The table lists the density, mean nearest-neighbour distance and formation energy of 9 crystals of space group Pm-3m, calculated with r2SCAN in VASP. The mean atomic mass is derived from the formula of each crystal and is not a calculated quantity.

| crystal | density (g/cm³) | mean nearest-neighbour distance (Å) | formation energy (eV/atom) | mean atomic mass (u) |
|---|---|---|---|---|
| V4CN3 | 6.138 | 2.06 | −1.033 | 32.23 |
| Ca3ZnS4 | 3.002 | 2.79 | −1.916 | 39.23 |
| NiPd3Si8 | 5.461 | 2.40 | −0.186 | 50.22 |
| CaMg3Se4 | 4.037 | 2.80 | −1.617 | 53.61 |
| Y3TlP4 | 5.333 | 2.85 | −1.259 | 74.37 |
| ZnPb3S4 | 6.934 | 2.90 | −0.520 | 101.90 |
| Ba3SnO | 5.562 | 2.96 | −1.643 | 109.34 |
| ZnCd3Te4 | 6.979 | 3.01 | −0.326 | 114.13 |
| Ba4Te3S | 4.814 | 3.46 | −2.136 | 120.52 |

At −0.186 eV/atom, the formation energy of NiPd3Si8 is the highest in the set. That of Ba4Te3S, −2.136 eV/atom, is the lowest. Crystals with a higher formation energy tend to have a higher density. NiPd3Si8 and V4CN3 run against this tendency: NiPd3Si8 has the higher formation energy (−0.186 eV/atom against −1.033 eV/atom), yet its density is lower (5.461 g/cm³ against 6.138 g/cm³).